Computed elastic constant C11, elastic constant C12 and density of states near the Fermi level, crystals that contain palladium

This page collects elastic constant C11, elastic constant C12 and density of states near the Fermi level for 12 crystals that contain palladium. All values come from LDA calculations in VASP 6.6.1.

```
crystal	structure	C11 (GPa)	C12 (GPa)	DOS within 0.2 eV of the Fermi level (states/eV per atom)
FePd	CsCl type	136.47	241.83	1.5
Ni2PdSn	Heusler	196.83	203.76	0.6
Ni3Pd	Cu3Au type	323.56	197.92	1.7
Au2PdPt	P-6m2	345.72	192.05	0.6
CuPd	CsCl type	231.45	191.29	1.0
Ni2PdPtSi2	P3m1	315.50	190.12	0.4
MnPd	CsCl type	153.49	181.86	0.7
Mn2AuPd	Heusler	161.69	162.83	0.7
InAgAuPd	F-43m	152.23	161.38	0.3
CdPd	CsCl type	145.08	158.23	0.4
LiPd2Sn	Heusler	143.13	136.23	0.4
Li2AgPd	Heusler	85.57	76.07	0.2
```

For density of states near the Fermi level, the values run between 0.2 states/eV per atom for Li2AgPd and 1.7 states/eV per atom for Ni3Pd. The table shows a tendency for density of states near the Fermi level and elastic constant C12 to rise together. Compare CuPd with Ni2PdSn: CuPd has the higher density of states near the Fermi level, 1.0 states/eV per atom against 0.6 states/eV per atom, while its elastic constant C12 of 191.29 GPa is lower than the 203.76 GPa of Ni2PdSn.